Table of shear modulus and longitudinal speed of sound for crystals of space group Cmm2

The table lists the shear modulus and longitudinal speed of sound of 14 crystals of space group Cmm2. All values were calculated with PET-OMat-S in UPET 0.3.1.

| crystal | shear modulus (GPa) | longitudinal speed of sound (km/s) |
|---|---|---|
| NiCu3Se2S2 | 15 | 3.139 |
| Mg3Zn3Cd2Te8 | 15 | 3.467 |
| MgCd3Se2S2 | 17 | 3.996 |
| Mg3Zn3Cd2Se8 | 19 | 4.098 |
| Ta5W3 | 60 | 4.140 |
| KEuCu5Pd5 | 42 | 4.246 |
| TaNbW2 | 71 | 4.564 |
| Al2Ga2Sb3P | 31 | 4.583 |
| ZrFe3Mo3Sn6 | 67 | 4.893 |
| Mg3Zn3Cd2S8 | 23 | 5.102 |
| Si3Ge2SnC2 | 41 | 5.652 |
| ZrFe3Mo3Ge6 | 84 | 5.779 |
| TiTa2NbO8 | 88 | 6.853 |
| VFe7B4 | 130 | 7.132 |

Where the shear modulus is higher, the longitudinal speed of sound is mostly higher too. Ta5W3 and Mg3Zn3Cd2S8 go against this tendency. Ta5W3 has the higher shear modulus, 60 GPa against 23 GPa. Yet its longitudinal speed of sound is lower, 4.140 km/s against 5.102 km/s. The tendency also fails for TaNbW2 relative to Si3Ge2SnC2. Here TaNbW2 is the crystal with the higher shear modulus, 71 GPa as opposed to 41 GPa. Its longitudinal speed of sound, however, is lower than that of Si3Ge2SnC2, with 4.564 km/s as opposed to 5.652 km/s. The 3 crystals that contain iron have a mean longitudinal speed of sound of 5.935 km/s. The others have a mean of 4.531 km/s. VFe7B4 has the highest longitudinal speed of sound of the table, 7.132 km/s. NiCu3Se2S2 has the lowest, 3.139 km/s.